### On the shear modulus, Poisson's ratio and c-axis lattice thermal conductivity at 300 K of crystals that contain cadmium

The table below lists the shear modulus, Poisson's ratio and c-axis lattice thermal conductivity at 300 K of 10 crystals that contain cadmium, which I calculated with PET-OMat-S in UPET.

| crystal | structure | shear modulus (GPa) | Poisson's ratio | c-axis lattice thermal conductivity at 300 K (W/(m K)) |
|---|---|---|---|---|
| AlInCdO4 | R3m | 43.3 | 0.364 | 3.19 |
| Al4CdAs4Te | R3m | 31.0 | 0.277 | 2.58 |
| CdHgS2 | P3m1 | 16.4 | 0.356 | 1.95 |
| ZnCd2Te2Se | I-4m2 | 15.6 | 0.325 | 4.55 |
| MgCdHgSe3 | P3m1 | 14.9 | 0.347 | 1.27 |
| ZnCd5Te4Se2 | P3m1 | 14.8 | 0.329 | 2.91 |
| ZnCd3Te4 | P3m1 | 14.5 | 0.322 | 3.29 |
| MgCd3Te2Se2 | P3m1 | 13.7 | 0.342 | 3.82 |
| MgCdHgTe3 | P3m1 | 12.7 | 0.334 | 1.37 |
| MgCd2Te3 | I-4m2 | 12.6 | 0.338 | 4.21 |

Knowing the c-axis lattice thermal conductivity at 300 K of a crystal in this table tells us little about its Poisson's ratio. The c-axis lattice thermal conductivity at 300 K ranges from 1.27 W/(m K) for MgCdHgSe3 up to 4.55 W/(m K) for ZnCd2Te2Se. I should add that calculations of this kind cannot show whether every crystal here can be made. Some exist only on paper.